Calculated mean nearest-neighbour distance, density and basal-plane product of resistivity and mean free path of crystals of space group P4/mmm that contain oxygen

Using the unnamed code with PBEsol, we computed the mean nearest-neighbour distance, density and basal-plane product of resistivity and mean free path of 9 crystals of space group P4/mmm that contain oxygen, and the table reports the results.

<table>
<tr><th>crystal</th><th>mean nearest-neighbour distance (Å)</th><th>density (g/cm³)</th><th>basal-plane product of resistivity and mean free path (×10⁻¹⁶ Ω m²)</th></tr>
<tr><td>SrLiO2</td><td>2.1072</td><td>4.1</td><td>7.27</td></tr>
<tr><td>Y2Sc2O</td><td>2.4922</td><td>4.5</td><td>13.27</td></tr>
<tr><td>CaCuO2</td><td>2.0499</td><td>4.9</td><td>12.27</td></tr>
<tr><td>SrCuO2</td><td>2.1043</td><td>5.9</td><td>13.50</td></tr>
<tr><td>La2Y2O</td><td>2.6453</td><td>6.4</td><td>10.52</td></tr>
<tr><td>SrAgO2</td><td>2.2304</td><td>6.5</td><td>14.28</td></tr>
<tr><td>Lu2Y2O</td><td>2.5729</td><td>8.1</td><td>13.15</td></tr>
<tr><td>Zr2Hf2O</td><td>2.4172</td><td>10.3</td><td>10.71</td></tr>
<tr><td>ZrHfCO</td><td>2.2792</td><td>10.3</td><td>8.72</td></tr>
</table>

For these crystals, knowing the mean nearest-neighbour distance says little about the basal-plane product of resistivity and mean free path. The largest basal-plane product of resistivity and mean free path in the table belongs to SrAgO2 (14.28 ×10⁻¹⁶ Ω m²), and the smallest to SrLiO2 (7.27 ×10⁻¹⁶ Ω m²). The mean nearest-neighbour distance hardly distinguishes SrLiO2 from SrCuO2, with 2.1072 Å and 2.1043 Å. Their basal-plane products of resistivity and mean free path, however, are 7.27 ×10⁻¹⁶ Ω m² and 13.50 ×10⁻¹⁶ Ω m².